# Calculated mean nearest-neighbour distance, work function and band gap for films that contain fluorine

Using VASP with PBEsol, we computed the mean nearest-neighbour distance, work function and band gap of 8 films that contain fluorine. The results are listed in the table.

```
crystal        crystal structure    film  mean nearest-neighbour distance (Å)  work function (eV)  band gap (eV)
CdCoF4(010)                 Cmmm  13.9 Å                                 2.06                 5.4           0.00
Ag2F(11-20)            CdI2 type   5.9 Å                                 2.41                 4.7           0.00
K2PdF4(001)               I4/mmm  19.2 Å                                 2.25                 3.0           0.00
CuF2(010)                 P2_1/c   4.6 Å                                 1.94                 7.3           0.00
BaAgF6(11-20)               R-3m   7.5 Å                                 2.08                 7.6           0.00
Cd2NF(11-20)                R-3m   6.9 Å                                 2.26                 4.5           0.00
MgFeF4(100)                 Cmmm  13.4 Å                                 1.98                 5.5           0.00
Li2AgF6(100)            P4_2/mnm   7.1 Å                                 1.89                 8.8           0.00
```

The largest mean nearest-neighbour distance in the table was found for Ag2F(11-20), at 2.41 Å, while the smallest mean nearest-neighbour distance was that of Li2AgF6(100), at 1.89 Å. When the crystals were compared, those with a larger work function mostly had a smaller mean nearest-neighbour distance. The trend was broken by Ag2F(11-20) and K2PdF4(001): although the work function of Ag2F(11-20) (4.7 eV) was larger than that of K2PdF4(001) (3.0 eV), its mean nearest-neighbour distance (2.41 Å) was larger than that of K2PdF4(001) (2.25 Å).